Films that contain antimony: calculated work function, mean nearest-neighbour distance and density of states near the Fermi level

For 8 films that contain antimony I computed work function, mean nearest-neighbour distance and density of states near the Fermi level at the PBE level in VASP 6.6.1. The table gives the values.

| crystal | crystal structure | film | work function (eV) | mean nearest-neighbour distance (Å) | DOS within 0.2 eV of the Fermi level (states/eV per atom) |
|---|---|---|---|---|---|
| Ti2Sb(001) | I4/mmm | 7.4 Å | 3.6 | 2.77 | 1.12 |
| PbBi2Sb(11-20) | – | 9 Å, Pb at the surface | 3.8 | 3.05 | 0.63 |
| YPd2Sb2(100) | P4/nmm | 4.5 Å | 4.0 | 2.71 | 0.37 |
| In2Sb3(10-11) | P-3m1 | 7.1 Å | 4.1 | 2.95 | 0.28 |
| AlSb(100) | I-4m2 | 5.5 Å | 4.1 | 2.91 | 0.32 |
| Ga2Ni3Sb2(110) | C2/m | 3.6 Å | 4.4 | 2.37 | 0.58 |
| InNi4Sb(11-20) | P-6m2 | 4.3 Å | 4.5 | 2.53 | 1.15 |
| Ni2Sb3As(100) | – | 10 Å, As at the surface | 4.7 | 2.43 | 0.33 |

On the whole, a larger mean nearest-neighbour distance goes with a smaller work function in this table. In2Sb3(10-11) and Ti2Sb(001) are an exception. In2Sb3(10-11) has the larger mean nearest-neighbour distance (2.95 Å against 2.77 Å). Yet its work function is larger, at 4.1 eV against 3.6 eV.